The table lists the change in volume per atom, distance to the site's neighbours and substitution energy of 9 point defects in crystals that contain tantalum, calculated with PET-OMAD-S in UPET 0.3.1.

```
crystal    crystal structure                      defect  change in volume (%)  mean distance to neighbours (Å)  substitution energy (eV)
Zr2TaNbN4               Pmm2  Bi-doped, cell of 32 atoms                  3.07                             2.38                      6.21
Ta3NbC4                 Cmmm  Sn-doped, cell of 32 atoms                  1.10                             2.25                      5.27
TaCo3             Cu3Au type  Zr-doped, cell of 32 atoms                  0.69                             2.58                      0.35
ZrTaC2                  R-3m   B-doped, cell of 28 atoms                  0.67                             2.30                      0.62
Ta6AlSiC4              P-6m2  As-doped, cell of 48 atoms                  0.28                             2.67                      0.25
Ta3CN2                 P-6m2  Nb-doped, cell of 24 atoms                  0.04                             2.22                      0.06
TiTaSi4                 F222  Mo-doped, cell of 36 atoms                 -0.36                             2.83                      0.50
TaNbC2                 P-6m2  Mo-doped, cell of 36 atoms                 -0.62                             2.22                     -0.09
TaGe2B                  P3m1   P-doped, cell of 36 atoms                 -0.68                             2.07                     -0.53
```

Where the change in volume per atom is larger, the substitution energy is mostly higher too. The tendency does not hold for As-doped Ta6AlSiC4 and Mo-doped TiTaSi4: the change in volume per atom of As-doped Ta6AlSiC4 is larger (0.28 % against -0.36 %), but its substitution energy, 0.25 eV, is lower than that of Mo-doped TiTaSi4, 0.50 eV. All defects are taken as neutral, with energies for atoms exchanged with the pure elements.